I ran GFN1-xTB calculations in tblite on 12 point defects in crystals that contain aluminium, and the table below collects their change in volume per atom and distance to the site's neighbours.

```
crystal,crystal structure,defect,change in volume (%),mean distance to neighbours (Å)
Al3Ga4As7,R3m,"Bi-doped, cell of 42 atoms",3.158,2.6542
Al2Ga2AsP3,Pm,"25% Pb, +3.6% biaxial strain in the (100) plane",2.969,2.7089
Al4AsP3,Amm2,"Cd-doped, −1.2% biaxial strain in the (001) plane, cell of 32 atoms",1.843,2.6645
Al2Ga4SbAs5,Pm,"Bi-doped, cell of 48 atoms",1.495,2.6159
AlAs,wurtzite,"Si-doped, cell of 48 atoms",0.895,2.3676
Al2GaP3,Cm,12.5% Zn,0.213,2.5339
GaAlAs2,P-4m2,"In-doped, cell of 32 atoms",0.111,2.6632
AlInP2,Cm,11.1% Zn,-0.022,2.5737
AlP,I-4m2,"As-doped, −0.8% biaxial strain in the (001) plane, cell of 54 atoms",-0.035,2.4470
AlGa2In2As5,R3m,"Hg-doped, cell of 30 atoms",-0.276,2.5895
Al3As2P,Imm2,"C-doped, cell of 30 atoms",-3.235,2.0484
AlGa2As2P,Pm,"N-doped, cell of 24 atoms",-3.999,2.1568
```

As a rule, the distance to the site's neighbours is larger where the change in volume per atom is larger, with some exceptions. Compare Si-doped AlAs with Hg-doped AlGa2In2As5: Si-doped AlAs has the larger change in volume per atom (0.895 % versus -0.276 %), but a distance to the site's neighbours (2.3676 Å) that is smaller than that of Hg-doped AlGa2In2As5 (2.5895 Å). Of all entries, Al2Ga2AsP3 with 25% Pb shows the largest distance to the site's neighbours, 2.7089 Å. At the other end is C-doped Al3As2P, with 2.0484 Å.